### Calculated minimum direct gap, ionisation energy and electron affinity for sheets that contain selenium

The table below lists the minimum direct gap, ionisation energy and electron affinity of 11 sheets that contain selenium, calculated with PBE+D3 in Quantum ESPRESSO 7.5. All structures were relaxed with PBE+D3(BJ) before these calculations were carried out.

```
crystal,form,minimum direct gap (eV),ionisation energy (eV),electron affinity (eV)
GeSn2Se6,2 layers,0.248,5.8,5.51
SnSe2,5 layers,0.829,5.8,5.30
SnSeS,3 layers,1.006,6.1,5.26
Bi2Se3,2 layers,0.528,5.6,5.08
BiSbTeSe2,2 layers,0.586,5.3,4.75
Bi2Te2Se,3 layers,0.386,5.0,4.65
Sb2TeSe2,2 layers,0.468,5.1,4.63
InSe,2 layers,1.092,5.6,4.61
BiSbTe2Se,2 layers,0.502,4.9,4.45
GaSe,2 layers,1.547,5.4,3.94
Ga2TeSe,2 layers,1.111,5.0,3.90
```

The largest electron affinity in the table is found for GeSn2Se6 (5.51 eV), and the smallest electron affinity for Ga2TeSe (3.90 eV). Where a crystal has a larger electron affinity than another, its ionisation energy is in most cases higher as well. A counterexample is given by Bi2Te2Se and GaSe. Although Bi2Te2Se has the larger electron affinity (4.65 eV against 3.94 eV), a lower ionisation energy is obtained for it (5.0 eV against 5.4 eV).